In this table, 6 crystals of four elements appear with their mean nearest-neighbour distance, Poisson's ratio and longitudinal speed of sound. None of the numbers were measured. All were calculated with vdW-DF-cx in SIESTA 5.4.2.

| crystal | structure | mean nearest-neighbour distance (Å) | Poisson's ratio | longitudinal speed of sound (km/s) |
|---|---|---|---|---|
| RbSr3AsSe2 | P4/mmm | 3.075 | 0.27 | 3.90 |
| YPbPTe | P4/mmm | 3.036 | 0.26 | 4.09 |
| NaGa2TlTe4 | I422 | 2.873 | 0.27 | 3.09 |
| LiMgPdSn | F-43m | 2.814 | 0.28 | 4.51 |
| LiTiAlPd | F-43m | 2.654 | 0.24 | 6.38 |
| Sc2AlInN4 | P4/mmm | 2.117 | 0.21 | 8.37 |

The largest mean nearest-neighbour distance in the table belongs to RbSr3AsSe2, at 3.075 Å, and the smallest to Sc2AlInN4, at 2.117 Å. Sorting by mean nearest-neighbour distance brings out a trend: the longitudinal speed of sound is mostly lower where the mean nearest-neighbour distance is larger, even if not in every case. One exception is RbSr3AsSe2: its mean nearest-neighbour distance is larger than that of NaGa2TlTe4 (3.075 Å against 2.873 Å), yet its longitudinal speed of sound is higher, at 3.90 km/s against 3.09 km/s. These results say nothing about whether each crystal can be made. A number of them exist only on paper.